The mean nearest-neighbour distance and surface energy shown below were computed for 15 films that contain silicon using r2SCAN+D3(BJ)-ATM in the unnamed code.

```
crystal,crystal structure,film,mean nearest-neighbour distance (Å),surface energy (J/m²)
ThGaSi(100),I-4m2,4.2 Å,2.62,1.413
NbSiAs(100),P4/nmm,5.2 Å,2.57,2.314
WSiGe(110),I4mm,11.6 Å,2.55,2.420
ThCu2Si2(100),I4/mmm,8.2 Å,2.49,1.933
HfTiSi3Ge(100),C2,4.3 Å,2.48,1.678
TiWSi2Ge2(110),F222,4.1 Å,2.46,1.989
RuSi(001),P2_13,11.8 Å,2.39,2.553
Si2GeSnC2(11-20),P3m1,7.1 Å,1.96,1.176
Ti3MoSi2C6(100),C2,4.8 Å,1.86,1.810
SiGeO4(100),Cmmm,12.3 Å,1.76,1.509
ThSiO4(110),I4_1/amd,7.6 Å,1.75,1.380
HfSiO4(110),I4_1/amd,7.0 Å,1.71,1.654
Al2SiGeO7(010),Cm,11.8 Å,1.70,2.018
SiO2(001),P4_2/mnm,6.7 Å,1.70,3.236
SiGeN2O(001),P2_1,19.2 Å,1.69,1.805
```

- In terms of mean nearest-neighbour distance, the table spans from SiGeN2O(001), at 1.69 Å, up to ThGaSi(100), at 2.62 Å.
- The mean nearest-neighbour distance does not follow the surface energy in any recognizable way across these crystals.
- A similar surface energy does not guarantee a similar mean nearest-neighbour distance. For TiWSi2Ge2(110) and Al2SiGeO7(010), the surface energies are 1.989 J/m² and 2.018 J/m², while the mean nearest-neighbour distances are 2.46 Å and 1.70 Å.